## Results for crystals that contain selenium: elastic constant C44, minimum optical phonon frequency, elastic constant C11 and elastic constant C12

In this round I calculated elastic constant C44, minimum optical phonon frequency, elastic constant C11 and elastic constant C12 for 9 crystals that contain selenium using MACE with MACE-MPA-0+D3(BJ), and I list the values here.

```
crystal     structure  C44 (GPa)  min. optical phonon at Γ (cm⁻¹)  C11 (GPa)  C12 (GPa)
Y4As2Se3        P-6m2      10.48                            -40.9       78.8      52.91
MoSeS          P6_3mc      12.43                             22.7      240.8      52.49
MgZnSe2        P6_3mc      16.37                             33.3       86.1      46.43
ZnHgSe2        P6_3mc      12.47                             17.9       71.7      44.60
Zn4TeSe3          R3m      19.42                             32.7       95.8      42.31
Hg3SeS2          P3m1       8.93                             17.1       71.4      42.06
TiSn3Se8        P-3m1       7.75                             14.1       96.6      29.38
Hf2TiSe3S3       P3m1       8.77                             16.1      128.9      24.83
ZrHf2Se5S        P3m1      10.55                             17.8      116.9      17.30
```

I see a general tendency for a higher minimum optical phonon frequency to go with a higher elastic constant C44. The trend fails for Hf2TiSe3S3 and Y4As2Se3. Hf2TiSe3S3 leads in minimum optical phonon frequency, 16.1 cm⁻¹ to -40.9 cm⁻¹, and yet its elastic constant C44 of 8.77 GPa is lower than the 10.48 GPa of Y4As2Se3. In the table of phonon frequencies, I list imaginary frequencies as negative numbers. A negative entry therefore means that the structure is not stable in this form.